For 8 crystals of two elements, the effective hole mass, effective electron mass and band gap were calculated with r2SCAN+rVV10 using VASP, and the results are collected in the table. The geometries came from an earlier relaxation with HSE06+D3.

| crystal | structure | hole mass (mₑ) | electron mass (mₑ) | band gap (eV) |
|---|---|---|---|---|
| CO2 | Pnma | 4.18 | 0.735 | 7.2 |
| CS14 | R-3m | 2.97 | 0.672 | 2.8 |
| SiS2 | P2_1/c | 1.64 | 0.652 | 3.6 |
| SnS2 | P2_1/c | 0.78 | 0.354 | 2.4 |
| MoS2 | R3m | 0.77 | 0.624 | 1.1 |
| Te2C | Pnma | 0.75 | 0.901 | 1.2 |
| Sb2S3 | Pnma | 0.70 | 0.401 | 1.5 |
| WS2 | P6_3/mmc | 0.70 | 0.527 | 1.2 |

The band gap and the effective hole mass mostly rose together: crystals with a larger band gap generally showed a larger effective hole mass. Against this tendency, Sb2S3 had a larger band gap than MoS2 (1.5 eV against 1.1 eV) but an effective hole mass that was smaller (0.70 mₑ against 0.77 mₑ). Among the crystals in the table, 3 contain carbon. Their mean effective hole mass came to 2.63 mₑ, while the remaining crystals averaged 0.92 mₑ.